### Calculated band gap and ionisation energy of films that contain oxygen

The table lists the band gap and ionisation energy of 8 films that contain oxygen, calculated with LDA in GPAW 26.7.0. Lattice parameters and atomic positions were fixed at the values from an r2SCAN relaxation.

\begin{tabular}{lrrrr}
\hline
crystal & crystal structure & film & band gap (eV) & ionisation energy (eV) \\
\hline
SiGeO4(010) & Cmmm & 6.1 Å & 2.49 & 8.1 \\
SnO2(001) & Fd-3m & 6.7 Å & 1.16 & 6.5 \\
PbSO3(010) & P2\_1/m & 5.4 Å & 3.20 & 6.1 \\
PbO2(010) & Pbcn & 11.9 Å & 0.16 & 7.3 \\
NbBiO4(110) & Cmc2\_1 & 11.3 Å & 2.45 & 6.8 \\
SiO2(100) & P4\_12\_12 & 7.6 Å & 5.76 & 7.9 \\
GeO2(100) & rutile & 6.6 Å & 2.38 & 8.7 \\
Al2SiGeO7(010) & Cm & 3.9 Å & 1.02 & 5.8 \\
\hline
\end{tabular}

The band gap is largest for SiO2(100), at 5.76 eV, and smallest for PbO2(010), at 0.16 eV. Compared across the table, band gap and ionisation energy follow no evident pattern.